## Calculated minimum direct gaps of crystals that contain boron

The table lists the minimum direct gaps of 21 crystals that contain boron, calculated with G0W0@PBE in VASP 6.6.1. Structural relaxation was carried out earlier with a separate method, rev-vdW-DF2. The calculations do not provide the mean atomic mass. It is obtained from the formula of each crystal.

<table>
<tr><th>crystal</th><th>structure</th><th>mean atomic mass (u)</th><th>minimum direct gap (eV)</th></tr>
<tr><td>BN</td><td>zinc blende</td><td>12</td><td>10.99</td></tr>
<tr><td>BN</td><td>wurtzite</td><td>12</td><td>10.17</td></tr>
<tr><td>MgB2H8</td><td>P-3m1</td><td>5</td><td>7.75</td></tr>
<tr><td>BN</td><td>Fmm2</td><td>12</td><td>6.23</td></tr>
<tr><td>BN</td><td>P-6m2</td><td>12</td><td>6.10</td></tr>
<tr><td>BN</td><td>NiAs type</td><td>12</td><td>5.95</td></tr>
<tr><td>BN</td><td>P6_3/mmc</td><td>12</td><td>5.11</td></tr>
<tr><td>AlBN2</td><td>Pmmn</td><td>16</td><td>5.03</td></tr>
<tr><td>B2CS</td><td>P3m1</td><td>16</td><td>4.83</td></tr>
<tr><td>AlB2N3</td><td>P6_3/mcm</td><td>15</td><td>4.49</td></tr>
<tr><td>AlBN2</td><td>Pmma</td><td>16</td><td>4.07</td></tr>
<tr><td>AlBN2</td><td>P3m1</td><td>16</td><td>3.82</td></tr>
<tr><td>ScBN2</td><td>P3m1</td><td>21</td><td>3.20</td></tr>
<tr><td>AlB3PN3</td><td>Imm2</td><td>17</td><td>3.15</td></tr>
<tr><td>B3SbN2</td><td>P31m</td><td>30</td><td>2.62</td></tr>
<tr><td>YGa2BN4</td><td>P3m1</td><td>37</td><td>2.42</td></tr>
<tr><td>Ga2B2AsN3</td><td>Pmm2</td><td>35</td><td>2.19</td></tr>
<tr><td>B3AsN2</td><td>Cm</td><td>23</td><td>2.16</td></tr>
<tr><td>Al2B2AsN3</td><td>Pmm2</td><td>24</td><td>2.05</td></tr>
<tr><td>GaB3As2N2</td><td>Pmm2</td><td>35</td><td>1.54</td></tr>
<tr><td>B2SbN3</td><td>P6_3/mcm</td><td>31</td><td>0.97</td></tr>
</table>

A higher mean atomic mass generally goes with a smaller minimum direct gap, although not in every case. YGa2BN4 and Al2B2AsN3 run against this tendency. YGa2BN4 has the higher mean atomic mass of the two (37 u against 24 u), yet its minimum direct gap is larger (2.42 eV against 2.05 eV). Another counterexample is BN (zinc blende). Although its mean atomic mass (12 u) is higher than that of MgB2H8 (5 u), its minimum direct gap (10.99 eV) is larger than that of MgB2H8 (7.75 eV). BN (zinc blende) shows the largest minimum direct gap, 10.99 eV. At the other end, B2SbN3 has the smallest minimum direct gap, 0.97 eV. The 4 crystals that contain arsenic have a mean minimum direct gap of 1.98 eV, compared with 5.11 eV for the others.